Band gaps across a set of crystals that contain tellurium

Calculated values of band gaps for 10 crystals that contain tellurium are collected in the table. The calculations used HSE06 in VASP 6.6.1. All structures come from an earlier relaxation with r2SCAN, a different method. Only the formula is needed for the mean atomic mass, so this column is not a calculated result.

```
crystal      structure  band gap (eV)  mean atomic mass (u)
SrCaTe2           R-3m           2.39                    96
Pb5Te4Se        I4/mmm           0.94                   163
Y4As2Te3         P-43m           0.59                    99
MgCdTe2           P3m1           2.12                    98
HgCdTe2         Pmc2_1           0.65                   142
LaYCu2Te2O2       P4mm           2.03                    80
GeTe         rock salt           0.49                   100
CdCu2PbTe4       I-42m           0.00                   120
Mg4TeSeS2           Cm           2.85                    46
Mg2Zn2CdTe5      I-4m2           2.27                    93
```

Mg4TeSeS2 shows the largest band gap here (2.85 eV), CdCu2PbTe4 the smallest (0.00 eV). Crystals with a larger band gap mostly have a lower mean atomic mass, though not without exceptions.

Compare Pb5Te4Se with GeTe: Pb5Te4Se has the larger band gap, 0.94 eV against 0.49 eV, and still its mean atomic mass (163 u) is higher than that of GeTe (100 u). The same kind of exception occurs for SrCaTe2 against LaYCu2Te2O2. With 2.39 eV, SrCaTe2 has the larger band gap of the two (2.03 eV for LaYCu2Te2O2), while its mean atomic mass of 96 u is higher than the 80 u of LaYCu2Te2O2. The 3 crystals that contain magnesium have a mean band gap of 2.41 eV, the others one of 1.01 eV.